# Table of band gaps for crystals of space group I-4

Values of band gaps for 9 crystals of space group I-4. They were calculated in VASP 6.6.1 with r2SCAN+rVV10. Relaxation of the structures was done earlier, with PBE. The mean atomic mass is given for reference. It follows directly from the formula.

```
crystal     band gap (eV)  mean atomic mass (u)
MgSi2GeP4           0.000                    35
Al2GaInN4           2.379                    37
Si2GeSnP4           0.000                    46
NaLaW2O8            4.455                    55
CaHfTiPbO6          2.955                    57
Ga2CdSe4            1.744                    81
PtWS4               0.000                    85
GeSnSe4             1.733                    85
Ga2CdTe4            1.424                   109
```

There is no clear link between band gap and mean atomic mass here. Split the table by whether the crystals contain germanium. The 3 that do have a mean band gap of 0.578 eV. The others average 2.159 eV.